**Calculated band gap and volume per atom for crystals that contain tungsten**

I ran rVV10 calculations in Quantum ESPRESSO on 10 crystals that contain tungsten to get their band gap and volume per atom. The table gives the results. Mean atomic masses follow from the formulas and are given here only for comparison.

```
crystal	structure	band gap (eV)	volume per atom (Å³)	mean atomic mass (u)
TaWTe4	P-3m1	0.0	27.53	145.86
WMo3Te8	Pmm2	0.7	26.82	124.37
W3MoTe8	P-6m2	0.7	26.72	139.02
WMoSe4	P-6m2	0.8	21.25	99.28
WS2	R3m	1.0	18.53	82.65
TiWO5	I4mm	0.8	17.87	44.53
TiW7	Im-3m	0.0	16.28	166.84
ZnWO4	C2/c	3.0	12.27	52.20
ZnWO4	I4_1/a	1.9	11.56	52.20
ZnWO4	P2/c	2.8	11.41	52.20
```

There is a tendency for the band gap to be smaller in crystals whose volume per atom is larger, but it does not hold for every pair. WMoSe4 does not fit this: its volume per atom is larger than that of TiW7 (21.25 Å³ against 16.28 Å³), yet its band gap is larger (0.8 eV against 0.0 eV).